Calculated change in volume per atom and density of states near the Fermi level of 6 point defects in crystals that contain zirconium are given below. Method: PBEsol. Program: unnamed code.

```
crystal   crystal structure                      defect  change in volume (%)  DOS within 0.4 eV of the Fermi level (states/eV per atom)
Zr2Al4C5               R-3m   N-doped, cell of 33 atoms                 −0.86                                                        0.1
ZrHfV4                F-43m  Nb-doped, cell of 24 atoms                 −0.81                                                        1.7
ZrTiN2                   C2   W-doped, cell of 32 atoms                  0.21                                                        0.4
ZrN               rock salt  Ca-doped, cell of 54 atoms                  0.47                                                        0.3
Zr3O                 P6_322   F-doped, cell of 24 atoms                  0.81                                                        0.7
ZrHfN2                P-6m2                       25% C                  2.03                                                        0.3
```

- ZrHfN2 with 25% C has the largest change in volume per atom in the table (2.03 %), N-doped Zr2Al4C5 the smallest (−0.86 %).
- Change in volume per atom and density of states near the Fermi level show no clear relation in this table.
- Crystals that contain nitrogen (3 of them) average 0.90 % in change in volume per atom. The remaining crystals average −0.29 %.